## Films with (010) faces: calculated ionisation energy, minimum direct gap and electron affinity

We compute the ionisation energy, minimum direct gap and electron affinity of 9 films with (010) faces with HSEsol, using VASP, and collect the results in the table below. All calculations use structures that we first relax with PBE.

```
crystal          crystal structure             film  ionisation energy (eV)  minimum direct gap (eV)  electron affinity (eV)
SiGe(010)                       Cm  4.0 Å, H-capped                    5.54                     2.77                   2.769
Al3InSb2P2(010)                 Cm           10.6 Å                    5.63                     1.59                   4.214
AgBiS(010)                    Pnma            6.6 Å                    5.30                     1.27                   4.227
HfTiO4(010)                 P2_1/m            5.5 Å                    8.50                     5.30                   3.227
Li4SiGeS6(010)                  Cm            5.9 Å                    6.53                     3.57                   3.059
TiO2(010)                     Pbca            9.3 Å                    9.03                     4.06                   4.970
SiO2(010)                   Pna2_1           14.2 Å                    9.36                     5.38                   4.002
BiSeI(010)                    Pnma            8.4 Å                    6.38                     2.64                   3.784
SnS(010)                      Pnma            8.0 Å                    5.53                     1.66                   3.971
```

Of all entries, TiO2(010) shows the largest electron affinity, at 4.970 eV, while SiGe(010) shows the smallest electron affinity, at 2.769 eV. The electron affinity and the minimum direct gap show no clear relation in this table.

Although the electron affinity of SiO2(010) (4.002 eV) is close to that of SnS(010) (3.971 eV), their minimum direct gap differs clearly, at 5.38 eV and 1.66 eV. Averaged over the 3 crystals that contain silicon, the electron affinity is 3.277 eV. The other crystals give a mean of 4.066 eV.